Calculated densities of states near the Fermi level for crystals that contain titanium

The table lists densities of states near the Fermi level for 11 crystals that contain titanium, calculated with PBE in CP2K 2026.2. Mean atomic mass needs no calculation. The formula fixes it.

```
crystal            structure  DOS within 0.2 eV of the Fermi level (states/eV per atom)  mean atomic mass (u)
TiAlW2               Heusler                                                        1.5                   111
TiNb2C              P6_3/mmc                                                        1.2                    61
TiMo3                  Pm-3n                                                        1.0                    84
ZrTiSi2                 P2/m                                                        0.5                    49
TiAl2Co3               P-3m1                                                        0.5                    46
ZrTiW2Si4               Pmm2                                                        0.5                    77
TiMo2Si2C5               R3m                                                        0.4                    36
TiNbSi3Ge                 C2                                                        0.3                    50
BaTiS3      cubic perovskite                                                        0.2                    56
TiPt6Si2                 P-6                                                        0.2                   142
TiWN2                  P-6m2                                                        0.2                    65
```

No clear relation between density of states near the Fermi level and mean atomic mass appears in this table. 5 entries contain silicon. Their density of states near the Fermi level averages 0.4 states/eV per atom, compared with 0.8 states/eV per atom for the others.

The calculations leave open whether all of these crystals can be made. A few exist only on paper.